Calculated formation energy, mean nearest-neighbour distance, lattice parameter c and lattice parameter b of crystals of space group Fddd

For a first look at crystals of space group Fddd, the table shows the formation energy, mean nearest-neighbour distance, lattice parameter c and lattice parameter b of 7 of them, as calculated with LDA in GPAW.

| crystal | formation energy (eV/atom) | mean nearest-neighbour distance (Å) | c (Å) | b (Å) |
|---|---|---|---|---|
| TiSi2 | −0.658 | 2.508 | 8.4441 | 8.137 |
| Ga2Ru | −0.452 | 2.533 | 8.6025 | 8.084 |
| MoSi2 | −0.502 | 2.530 | 8.6684 | 7.936 |
| Al2Ru | −0.693 | 2.548 | 8.7084 | 7.926 |
| HfSi2 | −0.606 | 2.606 | 8.7944 | 8.489 |
| ZrSi2 | −0.662 | 2.627 | 8.8660 | 8.555 |
| In2Ru | 0.001 | 2.748 | 9.3696 | 8.702 |

The largest mean nearest-neighbour distance belongs to In2Ru (2.748 Å), and the smallest to TiSi2 (2.508 Å). Crystals with a larger lattice parameter c mostly have a larger mean nearest-neighbour distance as well. The trend is not followed by MoSi2 and Ga2Ru. The lattice parameter c of MoSi2 is larger (8.6684 Å, against 8.6025 Å for Ga2Ru), while the mean nearest-neighbour distance of MoSi2, at 2.530 Å, is smaller than the 2.533 Å of Ga2Ru. Look at the series Al2Ru 2.548 Å, Ga2Ru 2.533 Å, In2Ru 2.748 Å. Only one element is swapped, each time for the next one down its group, yet the mean nearest-neighbour distance does not move in one direction throughout.